Each of the 12 crystals that contain fluorine in the table was calculated with PET-OMat-S in UPET, and the rows give the resulting elastic constant C12, density, maximum zone-centre phonon frequency without LO shift and volume per atom.

```
crystal                    C12 (GPa)  density (g/cm³)  max. phonon at Γ, no LO shift (cm⁻¹)  volume per atom (Å³)
TaClF3 (cubic perovskite)      31.23             6.64                                 372.4                13.679
Cs4Ni3HgF12 (R-3m)             29.88             5.28                                 444.1                17.868
V3C2F (P-4m2)                  36.74             4.94                                 553.3                10.972
BaCoF6 (R-3m)                  37.06             4.51                                 570.9                14.276
Ti3C2F (P-4m2)                 37.65             4.46                                 574.5                11.590
Mg2ScSe3F (P-6m2)              65.70             4.41                                 337.3                18.808
HfCoF6 (Fm-3m)                 30.65             4.39                                 655.2                16.616
Mn3ZnF8 (P-42m)                59.35             4.36                                 451.6                12.141
ZrTaF6 (Fm-3m)                 23.26             4.32                                 463.7                18.545
Cs4CrPtF12 (R-3m)              10.71             4.29                                 601.7                21.666
K2CoAgF6 (Fm-3m)               32.02             3.88                                 513.3                15.377
KSnF3 (cubic perovskite)       21.85             3.38                                 123.4                21.126
```

The highest maximum zone-centre phonon frequency without LO shift in this set belongs to HfCoF6 (655.2 cm⁻¹) and the lowest to KSnF3 (123.4 cm⁻¹). Between the maximum zone-centre phonon frequency without LO shift and the volume per atom, no consistent trend can be seen here. It should be kept in mind that some of these crystals exist only on paper, and calculations like these do not show whether they can be made.